For 8 point defects in crystals that contain chlorine I calculated the maximum atomic spin moment and maximum gap near the Fermi level with LDA, using Quantum ESPRESSO. The results are in the table below.

| crystal | crystal structure | defect | max. spin moment of an atom (μB) | max. gap near the Fermi level (eV) |
|---|---|---|---|---|
| TiBrCl | P4/nmm | Cl vacancy, cell of 23 atoms | 1.6 | 0.3 |
| K2BrCl | R-3m | 14.3% Se | 0.7 | 3.4 |
| CaClF | P4/nmm | 25% O, +0.75% biaxial strain in the (001) plane | 0.6 | 5.0 |
| YClO | P4/nmm | Y vacancy, cell of 23 atoms | 0.5 | 4.3 |
| BaCaCl2F2 | P4mm | Se-doped, cell of 24 atoms | 0.4 | 2.7 |
| Na3ClO | Pm-3m | Na vacancy, cell of 34 atoms | 0.3 | 2.3 |
| Li5AgCl6 | C2/m | Li vacancy (site 3 of 3), cell of 23 atoms | 0.2 | 3.7 |
| Cs2ICl | R-3m | Cs vacancy, cell of 27 atoms | 0.1 | 4.0 |

Maximum atomic spin moment does not follow maximum gap near the Fermi level in any obvious way in these data.